### Density of states near the Fermi level and work function in films with (010) faces

Listed here are 7 films with (010) faces with their density of states near the Fermi level and work function, as calculated with revPBE in SIESTA. The structures used here had been relaxed beforehand with PBE, not with the method of the calculations themselves.

\begin{tabular}{lrrrr}
\hline
crystal & crystal structure & film & DOS within 0.2 eV of the Fermi level (states/eV per atom) & work function (eV) \\
\hline
PdPtSi2(010) & Pmc2\_1 & 18.2 Å & 0.413 & 4.5 \\
NiPtSiGe(010) & Pmc2\_1 & 12.0 Å & 0.487 & 4.4 \\
BaAu2PbO4(010) & C2/m & 5.7 Å & 0.612 & 4.2 \\
Ni2SiGe(010) & Pmc2\_1 & 17.2 Å & 0.443 & 3.9 \\
TiAl2(010) & Cmmm & 6.1 Å & 0.439 & 3.9 \\
TiNbAl4(010) & Amm2 & 3.9 Å & 0.953 & 3.7 \\
Mo2C(010) & Pbcn & 12.1 Å & 0.656 & 3.6 \\
\hline
\end{tabular}

No crystal here exceeds the density of states near the Fermi level of TiNbAl4(010), which is 0.953 states/eV per atom, and none falls below that of PdPtSi2(010), which is 0.413 states/eV per atom. On the whole, the work function is smaller where the density of states near the Fermi level is higher. Compare NiPtSiGe(010) and TiAl2(010). Although the density of states near the Fermi level of NiPtSiGe(010) (0.487 states/eV per atom) is higher than that of TiAl2(010) (0.439 states/eV per atom), the work function of NiPtSiGe(010) (4.4 eV) is larger than that of TiAl2(010) (3.9 eV). The 3 crystals that contain silicon have a mean density of states near the Fermi level of 0.448 states/eV per atom. The others average 0.665 states/eV per atom.